Films that contain cadmium: work function and surface energy

We calculated the work function and surface energy of 12 films that contain cadmium with r2SCAN, using VASP. The results are collected in the table.

```
crystal         crystal structure    film  work function (eV)  surface energy (J/m²)
Cd3SeS2(11-20)              P-3m1   5.8 Å               4.988                   0.82
Cd2TeSe(100)               P4/nmm   6.2 Å               4.910                   0.55
CdPt3(111)             Cu3Au type   9.2 Å               5.009                   1.35
Cd5Se4S(100)                 Immm   5.9 Å               5.044                   0.75
ThCd3(0001)              P6_3/mmc   7.3 Å               3.650                   1.03
Cd3Se2S(001)                 Immm   5.9 Å               5.077                   0.67
CdSn4Se5(100)                I4/m   4.7 Å               4.375                   0.32
CdSnAs2(11-20)               R-3m   6.0 Å               4.592                   0.66
MgZn2CdO4(010)               Amm2   7.9 Å               5.577                   2.63
MgCdSe2(11-20)               R-3m   5.9 Å               4.712                   0.82
CdAg(110)               CsCl type   7.0 Å               4.332                   0.78
ThCd2(11-20)               P6/mmm  12.6 Å               3.946                   1.05
```

The work function did not follow the surface energy in any clear way here.